### Films that contain tellurium: band gap, electron affinity and ionisation energy

The band gap, electron affinity and ionisation energy given here for 6 films that contain tellurium were obtained by calculation, using PW91 as implemented in GPAW. Before these calculations, all structures were relaxed with a different method, r2SCAN.

```
crystal,crystal structure,film,band gap (eV),electron affinity (eV),ionisation energy (eV)
Tl2CdGeTe4(100),I-42m,8.3 Å,0.99,4.2,5.2
ZrGeTe4(110),Cmc2_1,11.6 Å,0.46,4.1,4.6
GeSn2Te2Se(11-20),P3m1,8.5 Å,0.79,4.0,4.8
ZnBeHgTe3(010),Cm,4.3 Å,1.95,3.4,5.4
BaTeS2(100),P-42_1m,14.4 Å,1.23,4.1,5.3
Mg2TeSe(11-20),–,"8 Å, Te at the surface",2.70,3.5,6.1
```

Mg2TeSe(11-20) has the largest band gap in this set, 2.70 eV, while ZrGeTe4(110) has the smallest, 0.46 eV. Ranking the crystals by ionisation energy gives exactly the ranking by band gap, with no exceptions. For the 3 crystals in the table that contain germanium, the band gap averages 0.75 eV, while the remaining crystals average 1.96 eV.